The table below lists the maximum atomic spin moment, gap between filled and empty levels and maximum shift of a host atom of 10 hydrogen interstitials. All values were calculated with PBEsol in VASP.

| crystal | crystal structure | defect | max. spin moment of an atom (μB) | gap between filled and empty levels (eV) | max. shift of a host atom (Å) |
|---|---|---|---|---|---|
| LiC | Immm | H interstitial, −1.2% biaxial strain in the (001) plane, cell of 33 atoms | 0.20 | 0.02 | 0.13 |
| ZrTiO4 | I4_1/a | H interstitial, cell of 25 atoms | 0.35 | 0.00 | 0.27 |
| LuYTa2O8 | C2 | H interstitial, cell of 25 atoms | 0.37 | 0.03 | 0.32 |
| FeAs2 | Pnnm | H interstitial, cell of 25 atoms | 0.31 | 0.00 | 0.08 |
| LiBO2 | I-42d | H interstitial, cell of 33 atoms | 0.34 | 1.68 | 0.19 |
| MgZnAl4O8 | F-43m | H interstitial, cell of 29 atoms | 0.30 | 0.75 | 0.05 |
| C | P6_3/mmc | H interstitial, cell of 49 atoms | 0.30 | 0.62 | 0.35 |
| SrTiO3 | cubic perovskite | H interstitial, cell of 41 atoms | 0.30 | 0.28 | 0.18 |
| Sr2Zr7O16 | R-3 | H interstitial, cell of 26 atoms | 0.12 | 0.21 | 0.23 |
| AlHO2 | Pmn2_1 | H interstitial, cell of 33 atoms | 0.35 | 1.43 | 0.11 |

Of the crystals in the table, the H interstitial in LuYTa2O8 has the largest maximum atomic spin moment, at 0.37 μB, and the H interstitial in Sr2Zr7O16 has the smallest, at 0.12 μB. In this table, the maximum shift of a host atom and the maximum atomic spin moment show no clear relation to each other.